This table reports calculated effective hole mass and formation energy for 6 crystals that contain nitrogen. The calculations used RPBE in VASP 6.6.1.

```
crystal,structure,hole mass (mₑ),formation energy (eV/atom)
Ta3NbN4,C2,0.18,-0.95
TaNbN2,Pc,0.18,-0.96
Sc5GaN6,P2/m,0.38,-1.39
YScAl2N4,R3m,0.41,-1.16
Sc5InN6,P2/m,0.44,-1.34
AlBN2,P3m1,0.79,-0.78
```

No clear relation between effective hole mass and formation energy is apparent in this table. The 3 crystals that contain scandium have a mean formation energy of -1.30 eV/atom, the others one of -0.90 eV/atom.